Carbon vacancies: outward shift of the neighbours and maximum shift of a host atom

Using PET-OMat-S as implemented in UPET, the outward shift of the neighbours and maximum shift of a host atom were computed for 17 carbon vacancies. The table summarizes these values.

```
crystal,crystal structure,defect,mean outward shift of neighbours (Å),max. shift of a host atom (Å)
Nb2C,CdI2 type,"C vacancy, −1% biaxial strain in the (0001) plane, cell of 26 atoms",0.04,0.0
SiC,P6_3mc,"C vacancy (site 1 of 2), cell of 31 atoms",0.06,0.1
Cs2PtC2,P-3m1,"C vacancy, cell of 29 atoms",0.07,0.1
Ti8C5,R-3m,"C vacancy (site 3 of 3), cell of 25 atoms",0.06,0.1
ZrHfC2,R-3m,"C vacancy, cell of 27 atoms",0.09,0.1
TiSiC2,P3m1,"C vacancy (site 1 of 8), cell of 47 atoms",-0.08,0.1
ZrHfCN,R3m,"C vacancy, cell of 27 atoms",0.09,0.1
HfTi2CN2,P-3m1,"C vacancy, cell of 23 atoms",0.10,0.1
ZrSiC2,R3m,"C vacancy (next to 1 Si), +3.6% biaxial strain in the (0001) plane, cell of 27 atoms",0.05,0.1
SiC5,P3m1,"C vacancy (site 1 of 5), +0.75% biaxial strain in the (0001) plane, cell of 53 atoms",0.10,0.1
Si3Sn2C5,R3m,"C vacancy (site 4 of 5), cell of 29 atoms",0.07,0.1
Si3GeSn2C4,R3m,"C vacancy (site 2 of 4), cell of 29 atoms",0.06,0.2
WSiC2,P6_3mc,"C vacancy (next to 3 Si and 1 W), cell of 31 atoms",-0.14,0.3
SiGe2C3,Cm,"C vacancy (site 1 of 3), cell of 35 atoms",0.29,0.3
Si3GeC2,Pmm2,"C vacancy (site 2 of 3), cell of 23 atoms",-0.19,0.4
Si3C5,P-43m,"C vacancy (next to 4 C), cell of 31 atoms",0.43,0.4
Ge7C,P3m1,"C vacancy, cell of 31 atoms",-0.19,1.5
```

No clear connection between the maximum shift of a host atom and the outward shift of the neighbours can be seen among these crystals.